The minimum direct gap, effective hole mass and mean nearest-neighbour distance of crystals that contain nitrogen from calculation

Collected below are the minimum direct gap, effective hole mass and mean nearest-neighbour distance of 14 crystals that contain nitrogen, obtained from r2SCAN calculations carried out with VASP.

| crystal | structure | minimum direct gap (eV) | hole mass (mₑ) | mean nearest-neighbour distance (Å) |
|---|---|---|---|---|
| Si3Ge3N8 | Pm | 3.9 | 1.3 | 1.765 |
| HfSi5N8 | Pm | 3.5 | 1.2 | 1.748 |
| MgGeN2 | R-3m | 3.5 | 0.7 | 2.075 |
| CaHfN2 | P4/nmm | 2.2 | 0.6 | 2.112 |
| Sc5InN6 | P-6m2 | 1.8 | 0.3 | 2.153 |
| ScAlIn2N4 | I-4m2 | 1.7 | 0.8 | 2.145 |
| YSc2In2N5 | R-3m | 1.6 | 0.4 | 2.307 |
| Y2Sc2InN5 | Immm | 1.1 | 0.4 | 2.310 |
| ScAl3In2N6 | P3m1 | 1.1 | 0.7 | 1.971 |
| YScAl2N4 | P2/m | 1.1 | 0.5 | 2.147 |
| TaNb3N4 | Cm | 0.8 | 0.2 | 2.217 |
| Al2GaP2N | P3m1 | 0.6 | 0.3 | 2.137 |
| ScIn5N6 | P-4m2 | 0.5 | 0.5 | 2.152 |
| YScN2 | P4/nmm | 0.5 | 0.4 | 2.256 |

The mean nearest-neighbour distance ranges from 1.748 Å for HfSi5N8 to 2.310 Å for Y2Sc2InN5. Broadly speaking, effective hole mass and mean nearest-neighbour distance move in opposite directions: the crystals whose effective hole mass is larger mostly show a smaller mean nearest-neighbour distance. Counter to this trend, the effective hole mass of Y2Sc2InN5 (0.4 mₑ) is larger than that of TaNb3N4 (0.2 mₑ), and yet the mean nearest-neighbour distance of Y2Sc2InN5 (2.310 Å) is larger than that of TaNb3N4 (2.217 Å). Another departure concerns ScIn5N6, whose effective hole mass of 0.5 mₑ is larger than the 0.3 mₑ of Al2GaP2N. Even so, the mean nearest-neighbour distance of ScIn5N6 (2.152 Å) is larger than that of Al2GaP2N (2.137 Å).